The table lists 6 crystals that contain selenium with their minimum direct gap and effective electron mass. We calculated these values with TASK, using VASP. Structural relaxation preceded these calculations and used HSE06+D3. The mean atomic mass column requires no calculation. The formula alone determines it.

<table>
<tr><th>crystal</th><th>minimum direct gap (eV)</th><th>electron mass (mₑ)</th><th>mean atomic mass (u)</th></tr>
<tr><td>H4SeCN2 (Pmc2_1)</td><td>3.994</td><td>2.6</td><td>15</td></tr>
<tr><td>SiSe2 (CdI2 type)</td><td>2.152</td><td>0.3</td><td>62</td></tr>
<tr><td>Al2Se5 (C2/m)</td><td>2.161</td><td>0.4</td><td>64</td></tr>
<tr><td>In2TeSe (P-3m1)</td><td>1.323</td><td>0.2</td><td>109</td></tr>
<tr><td>Bi4P2Se3 (P-3m1)</td><td>1.049</td><td>0.2</td><td>126</td></tr>
<tr><td>Bi4Sb2Se3 (P-3m1)</td><td>0.959</td><td>0.1</td><td>146</td></tr>
</table>

A larger minimum direct gap usually goes with a larger effective electron mass in this set.